Calculated band gaps of crystals that contain sodium

For this part of the work we calculated the band gaps of 13 crystals that contain sodium, using PBEsol as implemented in ABINIT, and the results are collected in the table below. The geometries entering these calculations come from an earlier relaxation with PBE. We list the mean atomic mass only for reference, since it follows from the chemical formula and not from the calculations.

```
crystal      structure  mean atomic mass (u)  band gap (eV)
Na2MoO4         spinel                 29.42           4.32
NaZrTiBiO6          Cm                 46.71           3.13
NaNbO3             R3c                 32.78           2.82
NaAuF4          I4/mcm                 49.33           1.93
NaYSe2            R-3m                 67.46           1.79
NaCoO2            R-3m                 28.48           0.77
Cs2Na2PBr         P4mm                 70.45           0.34
Na2Tl2PBr         P4mm                 94.27           0.20
Rb2Na2PBr         P4mm                 54.63           0.16
NaBiS2          P4/mmm                 74.02           0.00
NaYbTe2           R-3m                112.81           0.00
NaYbSe2           R-3m                 88.50           0.00
Na2Li2TeSe3       P3m1                 53.05           0.00
```

On the whole, crystals with a larger band gap tend to have a lower mean atomic mass, although the trend is not without exceptions. This tendency does not hold everywhere. Na2Tl2PBr has a larger band gap than Na2Li2TeSe3 (0.20 eV against 0.00 eV), yet its mean atomic mass of 94.27 u is higher than the 53.05 u of Na2Li2TeSe3. A further exception appears in the comparison of NaZrTiBiO6 with NaCoO2, where the larger band gap belongs to NaZrTiBiO6 (3.13 eV as opposed to 0.77 eV) even though the mean atomic mass of NaZrTiBiO6, 46.71 u, is higher than that of NaCoO2, 28.48 u. For the rest of the table the mean band gap is 0.49 eV, whereas for the 4 crystals that contain oxygen it is 2.76 eV.

Band gaps from PBEsol are, as a rule, smaller than the measured ones.